Results for crystals of space group I4/mmm: bulk modulus and density of states near the Fermi level

Using the unnamed code with PBEsol, we computed bulk modulus and density of states near the Fermi level for 17 crystals of space group I4/mmm. The values follow.

```json
[
  {"crystal": "SrVBi2", "bulk modulus (GPa)": 40, "DOS within 0.2 eV of the Fermi level (states/eV per atom)": 0.6},
  {"crystal": "Cd5Te4Se", "bulk modulus (GPa)": 58, "DOS within 0.2 eV of the Fermi level (states/eV per atom)": 0.4},
  {"crystal": "Tl2BC2", "bulk modulus (GPa)": 82, "DOS within 0.2 eV of the Fermi level (states/eV per atom)": 0.3},
  {"crystal": "Pa", "bulk modulus (GPa)": 109, "DOS within 0.2 eV of the Fermi level (states/eV per atom)": 2.4},
  {"crystal": "TiH2", "bulk modulus (GPa)": 151, "DOS within 0.2 eV of the Fermi level (states/eV per atom)": 0.4},
  {"crystal": "InNi2Cu", "bulk modulus (GPa)": 166, "DOS within 0.2 eV of the Fermi level (states/eV per atom)": 0.4},
  {"crystal": "YSc2BN4", "bulk modulus (GPa)": 169, "DOS within 0.2 eV of the Fermi level (states/eV per atom)": 0.0},
  {"crystal": "ZrRu2Si2", "bulk modulus (GPa)": 203, "DOS within 0.2 eV of the Fermi level (states/eV per atom)": 0.4},
  {"crystal": "Ta8Au", "bulk modulus (GPa)": 212, "DOS within 0.2 eV of the Fermi level (states/eV per atom)": 0.8},
  {"crystal": "Ta8Co", "bulk modulus (GPa)": 213, "DOS within 0.2 eV of the Fermi level (states/eV per atom)": 0.9},
  {"crystal": "MoSi2", "bulk modulus (GPa)": 220, "DOS within 0.2 eV of the Fermi level (states/eV per atom)": 0.1},
  {"crystal": "V7Ir", "bulk modulus (GPa)": 229, "DOS within 0.2 eV of the Fermi level (states/eV per atom)": 0.9},
  {"crystal": "Hf2Nb2C3", "bulk modulus (GPa)": 238, "DOS within 0.2 eV of the Fermi level (states/eV per atom)": 0.6},
  {"crystal": "Ni8W", "bulk modulus (GPa)": 249, "DOS within 0.2 eV of the Fermi level (states/eV per atom)": 1.2},
  {"crystal": "Ti2TaW5", "bulk modulus (GPa)": 249, "DOS within 0.2 eV of the Fermi level (states/eV per atom)": 1.0},
  {"crystal": "Ta2Mo3", "bulk modulus (GPa)": 254, "DOS within 0.2 eV of the Fermi level (states/eV per atom)": 0.5},
  {"crystal": "Ti2VC3", "bulk modulus (GPa)": 286, "DOS within 0.2 eV of the Fermi level (states/eV per atom)": 0.3}
]
```

Of all entries, Ti2VC3 has the highest bulk modulus, at 286 GPa, and SrVBi2 the lowest, at 40 GPa. Across these crystals, the bulk modulus says little about the density of states near the Fermi level.